## Calculated substitution energy, maximum gap near the Fermi level and change in volume per atom for point defects in crystals that contain oxygen

The following 12 point defects in crystals that contain oxygen were calculated with PBEsol. The program was VASP. The table shows their substitution energy, maximum gap near the Fermi level and change in volume per atom.

| crystal | crystal structure | defect | substitution energy (eV) | max. gap near the Fermi level (eV) | change in volume (%) |
|---|---|---|---|---|---|
| ZnCdO2 | P3m1 | Bi-doped, cell of 36 atoms | 0.24 | 0.8 | 1.4 |
| W3MoO12 | Pmm2 | V-doped, cell of 32 atoms | 1.68 | 0.4 | -0.8 |
| K3BiO3 | P2_13 | As-doped, cell of 28 atoms | -1.31 | 2.7 | -1.5 |
| MgSiO3 | R-3 | Li-doped, cell of 40 atoms | 3.47 | 6.1 | -0.1 |
| AlInCdO4 | R3m | Sn-doped, +1.5% biaxial strain in the (0001) plane, cell of 28 atoms | 0.30 | 0.7 | 0.6 |
| SiO2 | P4_2/mnm | Ag-doped, cell of 24 atoms | 10.60 | 3.5 | 5.7 |
| Ta2O5 | Cmmm | Ti-doped, cell of 28 atoms | 1.75 | 2.1 | -0.6 |
| MgZn4CdO6 | Pmm2 | Ga-doped, cell of 24 atoms | -0.67 | 0.4 | 0.6 |
| Mg3Al2O6 | R3m | Ga-doped, cell of 44 atoms | 3.13 | 3.1 | 0.9 |
| BaSrTi2O6 | Pmm2 | Hf-doped, cell of 40 atoms | -1.02 | 2.1 | 2.0 |
| GaInO3 | R3c | Si-doped, cell of 40 atoms | -1.09 | 1.5 | -0.1 |
| Zr2SiGeO8 | I-4 | Ta-doped, cell of 24 atoms | 3.42 | 3.4 | -1.2 |

Among these crystals, the change in volume per atom of Ag-doped SiO2 is largest, namely 5.7 %. That of As-doped K3BiO3 is smallest, namely -1.5 %. In this table, the substitution energy and the change in volume per atom show no clear relation. We treat neutral defects only. The energies assume that atoms are exchanged with the pure elements.